Calculated net spin moments per atom of crystals of two elements

In the table, 10 crystals of two elements are listed together with their net spin moments per atom, obtained from LDA calculations performed in Quantum ESPRESSO. Prior to these calculations, the structures had been relaxed using PBE. Unlike the other columns, the mean atomic mass is obtained directly from the composition.

| crystal | structure | net moment per atom (μB) | mean atomic mass (u) |
|---|---|---|---|
| VO2 | rutile | 0.3 | 27.65 |
| VO2 | P4_2/mnm | 0.3 | 27.65 |
| VS2 | I-42d | 0.3 | 38.35 |
| MnAl | CsCl type | 0.0 | 40.96 |
| MoO2 | P4_2/mnm | 0.5 | 42.65 |
| AlFe3 | Fm-3m | 1.5 | 48.63 |
| MnSe | NiAs type | 0.0 | 66.95 |
| MnPd | CsCl type | 0.0 | 80.68 |
| Ni3Pt | Cu3Au type | 0.6 | 92.79 |
| NiPt3 | Cu3Au type | 0.2 | 160.98 |

Separating the 3 crystals that contain manganese from the others gives mean net spin moments per atom of 0.0 μB and 0.5 μB, respectively. No clear relation between mean atomic mass and net spin moment per atom is apparent in this table.